### Elastic constant C11 and elastic constant C13 for a set of crystals that contain barium

The data cover 10 crystals that contain barium. For each one the table gives the elastic constant C11 and elastic constant C13. We calculated them with MACE-MPA-0+D3(BJ), using MACE.

```
crystal       structure  C11 (GPa)  C13 (GPa)
BaSr2ZrTi2O9      P-3m1     304.37     104.54
BaZrAl2O6        P4/mmm     302.97     102.53
BaSr2Ti3O9        P-3m1     335.01     101.52
Ba2InSbO6        P4/mmm     246.73      60.94
Ba2YBiO6         P4/mmm     196.88      49.74
BaSrPt2O6         P-6m2     130.28      32.61
BaHfP2O8          P-3m1     158.24      31.88
BaSiN2             P3m1      76.75      28.94
BaYbPCl             R3m      60.14      24.27
BaSrSeO          P4/mmm      95.16      14.65
```

As a rule of thumb, a higher elastic constant C11 comes with a higher elastic constant C13 in this table. Some crystals do not follow it. Compare BaSr2Ti3O9 and BaSr2ZrTi2O9. BaSr2Ti3O9 has the higher elastic constant C11, 335.01 GPa against 304.37 GPa. But its elastic constant C13 is lower, 101.52 GPa against 104.54 GPa.